Below are calculated distance to the site's neighbours, substitution energy and change in volume per atom for 8 palladium-doped crystals. The values come from r2SCAN calculations run in the unnamed code.

```json
[
  {"crystal": "SiO2", "crystal structure": "P3_221", "defect": "Pd-doped, cell of 54 atoms", "mean distance to neighbours (Å)": 1.906, "substitution energy (eV)": 11.8, "change in volume (%)": 1.5},
  {"crystal": "ZrO2", "crystal structure": "P4_2/nmc", "defect": "Pd-doped, cell of 48 atoms", "mean distance to neighbours (Å)": 2.015, "substitution energy (eV)": 10.9, "change in volume (%)": 0.5},
  {"crystal": "Cu2O", "crystal structure": "Pn-3m", "defect": "Pd-doped, cell of 48 atoms", "mean distance to neighbours (Å)": 2.042, "substitution energy (eV)": 0.5, "change in volume (%)": 0.6},
  {"crystal": "Al4NiRu3", "crystal structure": "Im-3m", "defect": "Pd-doped, cell of 32 atoms", "mean distance to neighbours (Å)": 2.611, "substitution energy (eV)": -0.6, "change in volume (%)": 0.9},
  {"crystal": "Zr2Rh", "crystal structure": "I4/mcm", "defect": "Pd-doped, cell of 24 atoms", "mean distance to neighbours (Å)": 2.829, "substitution energy (eV)": 0.3, "change in volume (%)": -0.1},
  {"crystal": "AgAu3", "crystal structure": "Cu3Au type", "defect": "Pd-doped, cell of 32 atoms", "mean distance to neighbours (Å)": 2.892, "substitution energy (eV)": -0.1, "change in volume (%)": -0.5},
  {"crystal": "ScAl", "crystal structure": "CsCl type", "defect": "Pd-doped, cell of 32 atoms", "mean distance to neighbours (Å)": 2.893, "substitution energy (eV)": -0.7, "change in volume (%)": 0.0},
  {"crystal": "LaInCu2", "crystal structure": "Heusler", "defect": "Pd-doped, cell of 32 atoms", "mean distance to neighbours (Å)": 2.992, "substitution energy (eV)": -0.8, "change in volume (%)": 0.5}
]
```

The substitution energy ranges from -0.8 eV for Pd-doped LaInCu2 to 11.8 eV for Pd-doped SiO2. Where the substitution energy is higher, the distance to the site's neighbours is usually smaller. The trend does not hold for Pd-doped Zr2Rh compared with Pd-doped Al4NiRu3. With a substitution energy of 0.3 eV against -0.6 eV, Pd-doped Zr2Rh still has the larger distance to the site's neighbours, 2.829 Å against 2.611 Å. Splitting the table into the 3 crystals that contain oxygen and the rest gives mean substitution energies of 7.7 eV and -0.4 eV. Defect energies are for neutral defects, with atoms exchanged against the pure elements.